# Computed mean nearest-neighbour distance, effective hole mass and band gap for a set of crystals that contain rubidium

We calculated the mean nearest-neighbour distance, effective hole mass and band gap of 11 crystals that contain rubidium at the PBE level with VASP 6.6.1. The values are listed in the table below. The band gaps reported here, obtained with PBE, are likely to be somewhat smaller than the measured values.

```
crystal	structure	mean nearest-neighbour distance (Å)	hole mass (mₑ)	band gap (eV)
RbAu	CsCl type	3.63	0.208	0.4
RbKPd3Te4	Fdd2	2.92	0.724	0.4
Cs2RbSn3Br9	P-3m1	3.18	0.066	0.6
CsRbAu2	P4/mmm	3.68	0.214	0.7
Rb2CaSnBr6	P4/mmm	3.12	0.148	1.3
CsRbSc2Se4	C2/m	2.94	0.398	1.4
Rb2SnPbCl6	P4/mmm	3.04	0.154	1.4
RbAgSe	I4/mmm	2.81	1.097	1.5
Rb2HfI2Cl4	I4/mmm	2.86	1.536	3.1
RbLaZrHfO6	Amm2	2.20	1.473	3.2
CsRbMg2Br6	P-6m2	2.93	1.520	3.9
```

CsRbAu2 shows the largest mean nearest-neighbour distance of all entries, 3.68 Å. At the other end of the range lies RbLaZrHfO6, with 2.20 Å. There is a general tendency for the effective hole mass to decrease as the mean nearest-neighbour distance increases. A comparison of CsRbAu2 and Rb2CaSnBr6 runs against this tendency. CsRbAu2 has the larger mean nearest-neighbour distance of the two (3.68 Å against 3.12 Å), while its effective hole mass (0.214 mₑ) is larger than that of Rb2CaSnBr6 (0.148 mₑ). With a mean nearest-neighbour distance of 2.92 Å for RbKPd3Te4 and 2.93 Å for CsRbMg2Br6, the two crystals are almost equal in this respect, but the effective hole mass is 0.724 mₑ for RbKPd3Te4 and 1.520 mₑ for CsRbMg2Br6.